The table covers 9 crystals that contain oxygen. Its columns give the maximum zone-centre phonon frequency without LO shift and minimum direct gap. Every value comes from a calculation with LDA+U in the unnamed plane-wave code.

| crystal | max. phonon at Γ, no LO shift (cm⁻¹) | minimum direct gap (eV) |
|---|---|---|
| YCuO2 (P6_3/mmc) | 737.0 | 3.477 |
| La2MgTiO6 (R-3) | 740.0 | 3.645 |
| ZnSnO3 (R32) | 666.3 | 1.702 |
| YAgO2 (P6_3/mmc) | 678.1 | 3.014 |
| ZrSiO4 (Cmmm) | 853.0 | 1.356 |
| TiO2 (P4_2/mnm) | 814.2 | 2.305 |
| ZrGeO4 (P-4m2) | 719.5 | 1.198 |
| Li2O (Pn-3m) | 781.6 | 3.361 |
| La2MgGeO6 (R-3) | 732.3 | 4.487 |

In minimum direct gap, La2MgGeO6 leads the table with 4.487 eV. ZrGeO4 comes last with 1.198 eV. Sorting by the maximum zone-centre phonon frequency without LO shift does not sort the minimum direct gap in any clear way.